The table lists longitudinal speed of sound, mean nearest-neighbour distance, band gap and bulk modulus for 8 crystals that contain bromine. We compute every value with PBEsol, running Quantum ESPRESSO 7.5.

```
crystal	structure	longitudinal speed of sound (km/s)	mean nearest-neighbour distance (Å)	band gap (eV)	bulk modulus (GPa)
CuBr	wurtzite	3.6	2.412	0.450	55.86
SrCaBrN	P2/m	4.9	2.652	1.925	54.42
RbAg3Br4	Pm-3m	2.9	2.982	0.666	35.49
RbAgBr2	P4/mmm	2.8	3.120	0.996	24.72
LiBr	zinc blende	3.1	2.514	4.857	20.84
KLiBr2	P4/mmm	3.4	3.061	3.934	19.73
Cs4IBr3	Im-3m	2.4	3.739	4.135	14.77
K2CuBr4	P4/mmm	2.6	2.673	0.000	13.36
```

When the longitudinal speed of sound goes up, the bulk modulus mostly goes up with it. One exception shows up with KLiBr2 and RbAg3Br4: KLiBr2 has the higher longitudinal speed of sound (3.4 km/s against 2.9 km/s), and still its bulk modulus is lower, 19.73 GPa against 35.49 GPa.